For 7 crystals of space group Pm that contain germanium, the mean nearest-neighbour distance and formation energy listed here were calculated with MACE-MPA-0, using MACE.

| crystal | mean nearest-neighbour distance (Å) | formation energy (eV/atom) |
|---|---|---|
| ZrSi2GeO8 | 1.8494 | −2.597 |
| HfSi2GeO8 | 1.8466 | −2.664 |
| TiSi2GeO8 | 1.8346 | −2.598 |
| Ni3PdSi3Ge | 2.3392 | −0.455 |
| Si6GeSn | 2.3979 | 0.068 |
| Co2Pt2SiGe3 | 2.3984 | −0.402 |
| CoPd5SiGe2 | 2.4555 | −0.449 |

At the top of the range in formation energy stands Si6GeSn with 0.068 eV/atom, while HfSi2GeO8, with −2.664 eV/atom, sits at the bottom. Crystals with a larger mean nearest-neighbour distance mostly have a higher formation energy as well.

An exception appears with CoPd5SiGe2 and Si6GeSn. Although CoPd5SiGe2 has the larger mean nearest-neighbour distance (2.4555 Å against 2.3979 Å), its formation energy of −0.449 eV/atom is lower than the 0.068 eV/atom of Si6GeSn. The formation energy shows no consistent trend across the series TiSi2GeO8 −2.598 eV/atom, ZrSi2GeO8 −2.597 eV/atom, HfSi2GeO8 −2.664 eV/atom.